Here we give the density and mean nearest-neighbour distance for 9 crystals of space group Pm that contain lead. These are calculated values, obtained with PBEsol in SIESTA.

```
crystal        density (g/cm³)  mean nearest-neighbour distance (Å)
Si7Pb                     3.78                                 2.39
BaPbC2S2N2Cl2             4.13                                 1.98
SiGe2Sn4Pb                5.76                                 2.62
Si5Ge4Pb3C4               6.45                                 2.15
SiSnPbC                   6.62                                 2.38
SiGe3Pb4                  7.11                                 2.62
SnPbTeSe                  7.17                                 2.99
Zn2PbBi                   9.82                                 2.79
LiAg5Pb2                 10.33                                 2.89
```

Si7Pb and LiAg5Pb2 mark the lower and upper limits of the density, with 3.78 g/cm³ and 10.33 g/cm³ respectively. There is a general trend for the density and the mean nearest-neighbour distance to rise together, although it does not hold for every crystal. The trend has exceptions. Si5Ge4Pb3C4 has a higher density than Si7Pb (6.45 g/cm³ against 3.78 g/cm³), yet its mean nearest-neighbour distance, 2.15 Å, is smaller than that of Si7Pb, 2.39 Å. The 5 crystals that contain silicon have a mean density of 5.94 g/cm³, compared with 7.86 g/cm³ for the rest.